**Crystals of 5 elements and their calculated effective electron mass and volume per atom**

The following table reports the effective electron mass and volume per atom of 11 crystals of 5 elements. All values were computed at the PBE+D3(BJ) level with VASP.

| crystal | structure | electron mass (mₑ) | volume per atom (Å³) |
|---|---|---|---|
| TaVWMoO11 | R3m | 0.82 | 14.9 |
| WMo3Te2SeS5 | Pm | 0.68 | 19.5 |
| WMo3Te2Se3S3 | Pm | 0.49 | 20.0 |
| Sc2SbAsTe2Se4 | Pm | 0.55 | 25.2 |
| Al3GaTe2SeS | P3m1 | 0.45 | 26.5 |
| Bi4Sb4TeSe6S5 | Pm | 0.25 | 26.6 |
| Bi2Sb2Te2SeS3 | Cm | 0.16 | 27.0 |
| AlIn4SbAs2P2 | C2 | 0.03 | 27.1 |
| Bi2Sb2Te2Se3S | Cm | 0.14 | 28.7 |
| Bi2SbAsS4I4 | Pm | 0.34 | 28.9 |
| Cs2SnPbBr3Cl3 | Pm | 0.20 | 36.6 |

The data indicate an inverse tendency: where the effective electron mass is larger, the volume per atom is mostly smaller. Not all crystals follow this pattern. The effective electron mass is larger for Bi2SbAsS4I4 (0.34 mₑ) than for Bi2Sb2Te2SeS3 (0.16 mₑ), whereas the volume per atom of Bi2SbAsS4I4 (28.9 Å³) is larger than that of Bi2Sb2Te2SeS3 (27.0 Å³). The trend is also broken by Cs2SnPbBr3Cl3 relative to AlIn4SbAs2P2: despite a larger effective electron mass (0.20 mₑ versus 0.03 mₑ), Cs2SnPbBr3Cl3 shows a volume per atom of 36.6 Å³, which is larger than the 27.1 Å³ of AlIn4SbAs2P2.